Calculated formation energy, volume per atom and minimum direct gap for 7 crystals of two elements follow. Method: r2SCAN, program: VASP 6.6.1. Atomic masses were taken from the formulas. They are not calculation output.

| crystal | structure | formation energy (eV/atom) | volume per atom (Å³) | minimum direct gap (eV) | mean atomic mass (u) |
|---|---|---|---|---|---|
| Li3N | ReO3 type | -0.479 | 14.44 | 2.045 | 9 |
| RuO2 | fluorite | -1.076 | 9.23 | 1.380 | 44 |
| HfO2 | Pnma | -3.807 | 9.77 | 3.944 | 70 |
| TiO2 | P3_221 | -3.220 | 19.77 | 3.963 | 27 |
| La2O3 | R-3 | -3.658 | 18.80 | 4.279 | 65 |
| SiC | zinc blende | -0.362 | 10.33 | 5.061 | 20 |
| CdS | P4_2/mnm | -0.759 | 26.74 | 1.710 | 72 |

The largest volume per atom in the table belongs to CdS (26.74 Å³), the smallest to RuO2 (9.23 Å³). No clear link between volume per atom and mean atomic mass appears in these data.